For 14 elemental crystals, the table reports the elastic constant C11, elastic constant C12 and volume per atom, computed at the PET-MAD-S 1.6 level in UPET.

| crystal | structure | C11 (GPa) | C12 (GPa) | volume per atom (Å³) |
|---|---|---|---|---|
| Cs | bcc | 4.6 | 0.37 | 117.6 |
| Rb | bcc | 2.6 | 2.59 | 93.7 |
| K | bcc | 3.7 | 3.18 | 75.4 |
| Bi | Pm-3m | 119.5 | 10.27 | 34.5 |
| Ca | bcc | 22.1 | 17.94 | 42.8 |
| Te | Pm-3m | 90.5 | 26.43 | 32.4 |
| In | I4/mmm | 41.1 | 35.40 | 26.0 |
| Si | R-3 | 181.3 | 39.51 | 18.2 |
| Cd | I4/mmm | 41.1 | 46.33 | 22.3 |
| Al | I4/mmm | 131.9 | 53.55 | 15.9 |
| Th | fcc | 48.6 | 77.59 | 30.7 |
| Au | bcc | 107.0 | 124.75 | 17.8 |
| Nb | P6/mmm | 229.0 | 142.93 | 18.5 |
| Re | fcc | 517.7 | 185.28 | 14.7 |

Of the crystals listed, Re has the highest elastic constant C11 (517.7 GPa) and Rb the lowest (2.6 GPa). Crystals with a higher elastic constant C11 tend to have a smaller volume per atom, although the relation is not strict. One case that departs from this is Bi, whose elastic constant C11 of 119.5 GPa exceeds the 41.1 GPa of Cd, while its volume per atom of 34.5 Å³ is larger than the 22.3 Å³ of Cd.